Films with (11-20) faces that contain sulfur compared by surface energy and mean nearest-neighbour distance

The table below lists the calculated surface energy and mean nearest-neighbour distance of 17 films with (11-20) faces that contain sulfur. All values were obtained with PET-OMAD-S in UPET.

| crystal | crystal structure | film | surface energy (J/m²) | mean nearest-neighbour distance (Å) |
|---|---|---|---|---|
| Zn2TeS(11-20) | R3m | 6.1 Å | 0.31 | 2.3546 |
| Zn2SeS(11-20) | P3m1 | 3.9 Å | 0.34 | 2.2769 |
| ZnHgSeS(11-20) | R3m | 8.1 Å | 0.19 | 2.3817 |
| Sn5Se4S(11-20) | R-3m | 4.2 Å | 0.23 | 2.7085 |
| MgCdS2(11-20) | P3m1 | 4.0 Å | 0.43 | 2.3972 |
| Mg3ZnS4(11-20) | R-3m | 7.3 Å | 0.79 | 2.3888 |
| Na3LiS4(11-20) | P-6m2 | 6.5 Å | 0.39 | 2.3971 |
| TiS(11-20) | WC type | 8.1 Å | 1.77 | 2.4011 |
| CsLuS2(11-20) | R-3m | 5.9 Å | 0.58 | 2.7974 |
| Mg2SeS(11-20) | R3m | 14.2 Å | 0.52 | 2.4467 |
| Cd3SeS2(11-20) | P-3m1 | 3.9 Å | 0.46 | 2.4962 |
| Cd2SeS(11-20) | R-3m | 7.9 Å | 0.58 | 2.5705 |
| Mg2Zn3S5(11-20) | R3m | 5.8 Å | 0.54 | 2.3024 |
| Pb3TeSeS(11-20) | P3m1 | 6.6 Å | 0.52 | 2.7824 |
| PbSnS2(11-20) | R-3m | 4.2 Å | 0.22 | 2.6279 |
| MgZn3SeS3(11-20) | R3m | 5.9 Å | 0.49 | 2.3002 |
| CsLiS(11-20) | P6_3/mmc | 4.3 Å | 0.30 | 2.5766 |

In this table, the surface energy and the mean nearest-neighbour distance show no clear relation to each other. The highest surface energy in the table belongs to TiS(11-20) (1.77 J/m²), the lowest to ZnHgSeS(11-20) (0.19 J/m²).